I calculated the density, formation energy, density of states near the Fermi level and mean nearest-neighbour distance for 8 crystals of space group P-3m1 with r2SCAN, using GPAW, and list the results below.

```
crystal  density (g/cm³)  formation energy (eV/atom)  DOS within 0.2 eV of the Fermi level (states/eV per atom)  mean nearest-neighbour distance (Å)
Al3Pd2             6.107                     −0.8056                                                      0.216                                 2.54
Al3Cu2             4.726                     −0.1932                                                      0.217                                 2.46
Al2SnC2            4.702                      0.3621                                                      0.228                                 2.19
AlInAs2            5.852                     −0.1827                                                      0.321                                 2.70
TiMoN2             7.268                     −1.0971                                                      0.330                                 2.14
TaVC              10.852                     −0.5980                                                      0.337                                 2.11
ZrNb2N3            7.956                     −1.3979                                                      0.409                                 2.22
VMoN2              7.797                     −0.8498                                                      0.478                                 2.09
```

Of all entries, Al2SnC2 shows the highest formation energy (0.3621 eV/atom) and ZrNb2N3 the lowest (−1.3979 eV/atom). On the whole, the formation energy falls as the density rises, though not for every pair. TaVC goes against this. Its density is higher than that of TiMoN2 (10.852 g/cm³ against 7.268 g/cm³), yet its formation energy is higher (−0.5980 eV/atom against −1.0971 eV/atom).